**Calculated defect formation energy, maximum shift of a host atom and outward shift of the neighbours for a set of point defects in crystals that contain antimony**

Below are PBEsol values of defect formation energy, maximum shift of a host atom and outward shift of the neighbours for 12 point defects in crystals that contain antimony, obtained with VASP 6.6.1.

```json
[
  {"crystal": "Al4Sb3As", "crystal structure": "Cm", "defect": "As vacancy, cell of 31 atoms", "defect formation energy (eV)": 3.59, "max. shift of a host atom (Å)": 0.9, "mean outward shift of neighbours (Å)": -0.20},
  {"crystal": "Ga2InSbAs2", "crystal structure": "P3m1", "defect": "Sb-on-In antisite, cell of 24 atoms", "defect formation energy (eV)": 1.75, "max. shift of a host atom (Å)": 0.2, "mean outward shift of neighbours (Å)": 0.12},
  {"crystal": "PtSb2", "crystal structure": "Pa-3", "defect": "Sb-on-Pt antisite, cell of 24 atoms", "defect formation energy (eV)": 1.51, "max. shift of a host atom (Å)": 0.2, "mean outward shift of neighbours (Å)": 0.18},
  {"crystal": "InAlSb2", "crystal structure": "P-4m2", "defect": "Sb-on-In antisite, cell of 32 atoms", "defect formation energy (eV)": 1.46, "max. shift of a host atom (Å)": 0.1, "mean outward shift of neighbours (Å)": 0.14},
  {"crystal": "CaCd2Sb2", "crystal structure": "P-3m1", "defect": "Cd vacancy, cell of 29 atoms", "defect formation energy (eV)": 1.12, "max. shift of a host atom (Å)": 0.2, "mean outward shift of neighbours (Å)": -0.12},
  {"crystal": "BiSb3Te2Se4", "crystal structure": "–", "defect": "Bi-on-Se antisite (site 2 of 4), sheet, cell of 20 atoms", "defect formation energy (eV)": 1.02, "max. shift of a host atom (Å)": 0.1, "mean outward shift of neighbours (Å)": -0.02},
  {"crystal": "NiSbSe4", "crystal structure": "P2/m", "defect": "Sb-on-Ni antisite, cell of 24 atoms", "defect formation energy (eV)": 0.83, "max. shift of a host atom (Å)": 0.3, "mean outward shift of neighbours (Å)": 0.30},
  {"crystal": "GeSb2Se4", "crystal structure": "R-3m", "defect": "Se vacancy (next to 3 Ge and 3 Se), cell of 27 atoms", "defect formation energy (eV)": 0.58, "max. shift of a host atom (Å)": 0.9, "mean outward shift of neighbours (Å)": -0.08},
  {"crystal": "Pt7Sb", "crystal structure": "Fm-3m", "defect": "Pt vacancy (next to 10 Pt and 2 Sb), cell of 31 atoms", "defect formation energy (eV)": 0.55, "max. shift of a host atom (Å)": 0.2, "mean outward shift of neighbours (Å)": -0.06},
  {"crystal": "CoSbS", "crystal structure": "P2_13", "defect": "S-on-Sb antisite, cell of 24 atoms", "defect formation energy (eV)": 0.42, "max. shift of a host atom (Å)": 0.2, "mean outward shift of neighbours (Å)": -0.16},
  {"crystal": "In3SbP2", "crystal structure": "I-4m2", "defect": "Sb-on-P antisite, cell of 30 atoms", "defect formation energy (eV)": 0.31, "max. shift of a host atom (Å)": 0.2, "mean outward shift of neighbours (Å)": 0.20},
  {"crystal": "Al6SbAs2P3", "crystal structure": "C2", "defect": "P-on-As antisite, cell of 36 atoms", "defect formation energy (eV)": -0.28, "max. shift of a host atom (Å)": 0.1, "mean outward shift of neighbours (Å)": -0.07}
]
```

Maximum shift of a host atom and outward shift of the neighbours show no clear relation in this table. Averaged over the 3 crystals that contain indium, the outward shift of the neighbours is 0.15 Å. The remaining crystals average −0.03 Å.

Only neutral defects are considered, with atoms exchanged with the pure elements.